Data memo: maximum atomic spin moments of crystals of space group C2/m

The table lists the maximum atomic spin moments of 10 crystals of space group C2/m, calculated with r2SCAN in VASP. Before these calculations, all structures had been relaxed with PBE. Unlike the other columns, the mean atomic mass is fixed by the formula alone.

```
crystal     mean atomic mass (u)  max. spin moment of an atom (μB)
CaMnTe2                     87.6                             4.413
NaCrSe2                     58.2                             3.075
NaCrS2                      34.8                             2.963
TiV2CrO8                    27.5                             2.870
NaCrO2                      26.7                             2.841
Sc2CoRuO6                   34.6                             2.514
Sr2ZrRuO6                   46.4                             1.518
Ba2ZrRuO6                   56.3                             1.494
LiAg3Ir2O6                  67.6                             0.615
LiAg3Rh2O6                  52.7                             0.563
```

No clear relation between the mean atomic mass and the maximum atomic spin moment is apparent in these data. Mean maximum atomic spin moment: 1.774 μB for the 7 crystals that contain oxygen, 3.484 μB for the rest.

The maximum atomic spin moment is largest for CaMnTe2, at 4.413 μB, and smallest for LiAg3Rh2O6, at 0.563 μB. The series NaCrO2 2.841 μB, NaCrS2 2.963 μB, NaCrSe2 3.075 μB replaces one element by the next one down its group. The maximum atomic spin moment increases at every step.